## Films that contain lithium: surface energy and band gap

We list 10 films that contain lithium in the table below. Each row shows the surface energy and band gap of one crystal. These values were computed with PBEsol in FLEUR.

```
crystal        crystal structure    film  surface energy (J/m²)  band gap (eV)
LiCl(001)              rock salt  10.2 Å                  0.175           5.98
LiAg2Br3(100)               Cmmm   8.4 Å                  0.175           0.88
LiCuO2(100)                 C2/m  12.5 Å                  0.246           0.24
Li3Bi(0001)             P6_3/mmc  16.9 Å                  0.367           0.59
LiH(110)               rock salt   9.8 Å                  0.812           2.70
LiCdAg2(110)             Heusler   4.6 Å                  0.815           0.00
Li3N(11-20)               P6/mmm  12.6 Å                  0.898           0.73
LiSc(110)                 P4/mmm  12.5 Å                  0.929           0.00
Li2AlAg(110)               F-43m  11.0 Å                  0.978           0.00
LiZr(100)                 P4/nmm   9.0 Å                  1.221           0.00
```

Crystals with a higher surface energy mostly have a smaller band gap. LiH(110) and LiCuO2(100) form an exception. LiH(110) has the higher surface energy of the two, with 0.812 J/m² against 0.246 J/m². Its band gap, however, is larger, with 2.70 eV against 0.24 eV.